# Calculated band gap, density of states near the Fermi level, volume per atom and density for a set of crystals that contain oxygen

Here we give the band gap, density of states near the Fermi level, volume per atom and density for 14 crystals that contain oxygen. These are calculated values, obtained with LDA in VASP.

```
crystal,structure,band gap (eV),DOS within 0.2 eV of the Fermi level (states/eV per atom),volume per atom (Å³),density (g/cm³)
TiNbPb2O6,P4/mmm,0.00,0.2,12.362,8.747
Ba2TaRuO6,P4/mmm,0.00,0.4,12.919,8.389
TiAl2BiO6,P4/mmm,0.00,0.4,9.694,6.968
BaVZnO4,I4mm,0.00,0.4,13.441,5.606
Ag2O,CdI2 type,0.00,0.6,13.158,9.748
BaLaTi2O6,Fm-3m,0.00,0.2,11.991,6.480
Mn2FeAuO4,Pmmm,0.00,0.8,10.350,8.557
WClO2,P4/mmm,0.00,0.3,17.013,6.132
CaCuO2,P4/mmm,0.00,0.2,11.088,5.078
NdZnSbO,P4/nmm,0.00,2.6,19.138,7.535
Cr2CO,R-3m,0.00,1.2,8.446,6.488
Sr2TiNbO6,P4/mmm,0.00,0.2,12.137,5.637
TiO,C2/m,0.00,0.4,10.190,5.204
MnAlBi2O6,I4/m,0.00,0.2,10.844,9.125
```

At the two ends of the volume per atom range stand NdZnSbO, at the top with 19.138 Å³, and Cr2CO, at the bottom with 8.446 Å³. No clear relation between density and volume per atom shows up in this table. The density of a crystal is its mean atomic mass divided by its volume per atom. With the mass in u and the volume in Å³, multiplying by 1.6605 gives the density in g/cm³.

With LDA, volumes usually come out slightly smaller than measured ones, so the densities are slightly too high.